### Crystals of space group P-3m1, elastic constant C11, minimum direct gap, longitudinal speed of sound and elastic constant C44

Calculated values of the elastic constant C11, minimum direct gap, longitudinal speed of sound and elastic constant C44 follow for 7 crystals of space group P-3m1. The method is PBEsol, and the program is VASP 6.6.1.

| crystal | C11 (GPa) | minimum direct gap (eV) | longitudinal speed of sound (km/s) | C44 (GPa) |
|---|---|---|---|---|
| CsAu3S2 | 25.0 | 1.9 | 1.592 | 7.75 |
| La2S3 | 104.0 | 2.1 | 4.313 | 41.22 |
| Mg2GeO4 | 173.5 | 3.4 | 7.081 | 63.76 |
| La2SO2 | 174.7 | 3.2 | 5.503 | 64.48 |
| LaYAl2O6 | 210.9 | 3.7 | 7.122 | 116.18 |
| CaAl2C2 | 305.4 | 1.8 | 9.579 | 108.58 |
| Sc5InN6 | 419.2 | 1.2 | 8.816 | 126.70 |

The longitudinal speed of sound and the elastic constant C11 tend to rise together. An exception: Mg2GeO4, with a higher longitudinal speed of sound than La2SO2 (7.081 km/s against 5.503 km/s), has an elastic constant C11 of 173.5 GPa, which is lower than the 174.7 GPa of La2SO2. Highest value of longitudinal speed of sound: CaAl2C2, 9.579 km/s. Lowest value: CsAu3S2, 1.592 km/s.